For 9 point defects in crystals that contain sodium, the table gives defect formation energy and density of states near the Fermi level. Everything in it was computed with r2SCAN in GPAW 26.7.0.

```
crystal    crystal structure                                            defect  defect formation energy (eV)  DOS within 0.4 eV of the Fermi level (states/eV per atom)
Na5Cd2As3             I4/mmm                 Na interstitial, cell of 31 atoms                         0.620                                                       0.13
NaAu2            cubic Laves               Na-on-Au antisite, cell of 24 atoms                        -0.186                                                       0.25
NaCu4S4                P-3m1  S-on-Cu antisite (3-fold site), cell of 36 atoms                         2.281                                                       0.23
NaPt3B                P6/mmm                  B interstitial, cell of 31 atoms                        -0.041                                                       0.24
NaLiGa8                 C2/m                 Li interstitial, cell of 31 atoms                        -0.097                                                       0.18
Na3InO2                 Pmmm                      In vacancy, cell of 23 atoms                         0.682                                                       0.20
Na2TaZnO4              P-6m2               Na-on-Zn antisite, cell of 32 atoms                        -1.806                                                       0.10
Na2H               CdI2 type                       H vacancy, cell of 26 atoms                         0.599                                                       0.19
NaAlSi                P4/nmm               Na-on-Al antisite, cell of 24 atoms                         1.656                                                       0.20
```

The highest defect formation energy here belongs to the S-on-Cu antisite in NaCu4S4, at 2.281 eV. The lowest defect formation energy belongs to the Na-on-Zn antisite in Na2TaZnO4, at -1.806 eV. As far as this table goes, the density of states near the Fermi level doesn't follow the defect formation energy in any consistent way. All defects here are neutral. Their energies assume atoms are exchanged with the pure elements.